### Summary of density and mean nearest-neighbour distance for crystals of space group P3m1 that contain phosphorus

We calculated the density and mean nearest-neighbour distance of 11 crystals of space group P3m1 that contain phosphorus with PET-MAD-S 1.6, using UPET 0.3.1, and the results are given below. The mean atomic mass came from the formula, not from the calculations.

```
crystal        density (g/cm³)  mean nearest-neighbour distance (Å)  mean atomic mass (u)
CdGePN                    5.26                               2.0502                  57.5
CuSi2P3                   3.30                               2.2045                  35.4
Al2GaAs2P                 3.82                               2.4120                  50.8
Al8Sb3As3P2               3.65                               2.4831                  54.2
Al4Tl4Sb3AsP4             5.66                               2.5629                  93.1
CdSnP2                    4.72                               2.5064                  73.3
Ga2InBP4                  4.19                               2.2456                  48.6
Ga3AsP2                   4.55                               2.3737                  57.7
AlGa5P6                   3.83                               2.3596                  46.8
AlIn3P4                   4.22                               2.4810                  61.9
AlGa3P2N2                 4.34                               2.0816                  40.8
```

On the whole, the mean atomic mass rose with the density, though not in every case. AlGa3P2N2 and Al8Sb3As3P2 went against this. AlGa3P2N2 had the higher density, 4.34 g/cm³ against 3.65 g/cm³, but its mean atomic mass, 40.8 u, was lower than the 54.2 u of Al8Sb3As3P2. The atoms of Al8Sb3As3P2 were heavier, yet it was less dense than AlGa3P2N2. The reason was the volume per atom, 24.7 Å³ for Al8Sb3As3P2 and 15.6 Å³ for AlGa3P2N2. Of all entries, the density was highest for Al4Tl4Sb3AsP4 (5.66 g/cm³) and lowest for CuSi2P3 (3.30 g/cm³).